## Results for films that contain beryllium: mean nearest-neighbour distance, minimum direct gap and electron affinity

Below you will find mean nearest-neighbour distance, minimum direct gap and electron affinity of 7 films that contain beryllium. The numbers come from PBE calculations run in the unnamed plane-wave code.

```
crystal            crystal structure    film  mean nearest-neighbour distance (Å)  minimum direct gap (eV)  electron affinity (eV)
BeCdSn2P4(100)                   I-4   8.5 Å                               2.3473                     0.82                     4.1
BeCdTeSe(11-20)                 P3m1  10.4 Å                               2.3673                     1.65                     3.9
ZnBe3TeSe2S(010)                  Cm   3.8 Å                               2.1522                     2.02                     3.8
BeS(110)                 zinc blende   5.2 Å                               2.0483                     2.51                     4.3
ZnBe3Te2S2(11-20)                R3m   7.7 Å                               2.2136                     2.52                     3.3
Be3CdTe2S2(11-20)                R3m   3.9 Å                               2.1995                     2.64                     3.3
MgBe3O4(11-20)                  P3m1   7.2 Å                               1.6405                     3.92                     2.1
```

For minimum direct gap, the range runs from 0.82 eV for BeCdSn2P4(100) up to 3.92 eV for MgBe3O4(11-20). In most cases a larger minimum direct gap goes along with a smaller electron affinity. The trend breaks for BeS(110) and BeCdTeSe(11-20). With 2.51 eV against 1.65 eV, the minimum direct gap of BeS(110) is larger, while its electron affinity of 4.3 eV is larger than the 3.9 eV of BeCdTeSe(11-20). Look at BeS(110) and ZnBe3Te2S2(11-20): with minimum direct gap at 2.51 eV and 2.52 eV they are close, yet the electron affinity is 4.3 eV for one and 3.3 eV for the other.